Here are 12 crystals of space group R-3m, each with its band gap, minimum optical phonon frequency, formation energy and maximum zone-centre phonon frequency without LO shift as calculated with PBEsol in VASP.

```json
[
  {"crystal": "KHF2", "band gap (eV)": 6.71, "min. optical phonon at Γ (cm⁻¹)": 132.06, "formation energy (eV/atom)": -2.3335, "max. phonon at Γ, no LO shift (cm⁻¹)": 1652.5},
  {"crystal": "K2SrC2O6", "band gap (eV)": 3.93, "min. optical phonon at Γ (cm⁻¹)": 63.12, "formation energy (eV/atom)": -2.0804, "max. phonon at Γ, no LO shift (cm⁻¹)": 1414.7},
  {"crystal": "TiCuO2", "band gap (eV)": 0.00, "min. optical phonon at Γ (cm⁻¹)": 129.62, "formation energy (eV/atom)": -2.0438, "max. phonon at Γ, no LO shift (cm⁻¹)": 682.2},
  {"crystal": "GaInO2", "band gap (eV)": 0.00, "min. optical phonon at Γ (cm⁻¹)": 59.69, "formation energy (eV/atom)": -1.5350, "max. phonon at Γ, no LO shift (cm⁻¹)": 615.9},
  {"crystal": "Sr2BrN", "band gap (eV)": 1.84, "min. optical phonon at Γ (cm⁻¹)": 80.00, "formation energy (eV/atom)": -1.4330, "max. phonon at Γ, no LO shift (cm⁻¹)": 373.1},
  {"crystal": "KAsO2", "band gap (eV)": 0.47, "min. optical phonon at Γ (cm⁻¹)": -213.82, "formation energy (eV/atom)": -1.1367, "max. phonon at Γ, no LO shift (cm⁻¹)": 441.4},
  {"crystal": "HfNbC2", "band gap (eV)": 0.00, "min. optical phonon at Γ (cm⁻¹)": 154.23, "formation energy (eV/atom)": -0.8597, "max. phonon at Γ, no LO shift (cm⁻¹)": 701.0},
  {"crystal": "SrSn2As2", "band gap (eV)": 0.00, "min. optical phonon at Γ (cm⁻¹)": 64.37, "formation energy (eV/atom)": -0.5647, "max. phonon at Γ, no LO shift (cm⁻¹)": 191.3},
  {"crystal": "CaGe2", "band gap (eV)": 0.00, "min. optical phonon at Γ (cm⁻¹)": 143.09, "formation energy (eV/atom)": -0.5202, "max. phonon at Γ, no LO shift (cm⁻¹)": 225.6},
  {"crystal": "SrP2C", "band gap (eV)": 0.79, "min. optical phonon at Γ (cm⁻¹)": 98.28, "formation energy (eV/atom)": -0.0069, "max. phonon at Γ, no LO shift (cm⁻¹)": 1278.1},
  {"crystal": "ZrHf", "band gap (eV)": 0.00, "min. optical phonon at Γ (cm⁻¹)": 59.80, "formation energy (eV/atom)": 0.0550, "max. phonon at Γ, no LO shift (cm⁻¹)": 128.8},
  {"crystal": "TiCu", "band gap (eV)": 0.00, "min. optical phonon at Γ (cm⁻¹)": 112.75, "formation energy (eV/atom)": 0.1056, "max. phonon at Γ, no LO shift (cm⁻¹)": 249.1}
]
```

On the whole, the maximum zone-centre phonon frequency without LO shift drops as the formation energy rises, though not in every case. SrP2C and Sr2BrN are an exception. SrP2C has a higher formation energy than Sr2BrN (-0.0069 eV/atom and -1.4330 eV/atom), but a higher maximum zone-centre phonon frequency without LO shift (1278.1 cm⁻¹ and 373.1 cm⁻¹). KHF2 has the highest maximum zone-centre phonon frequency without LO shift in the table, at 1652.5 cm⁻¹. ZrHf has the lowest maximum zone-centre phonon frequency without LO shift, at 128.8 cm⁻¹. The table lists imaginary frequencies as negative numbers. A structure with one of them is not stable in this form.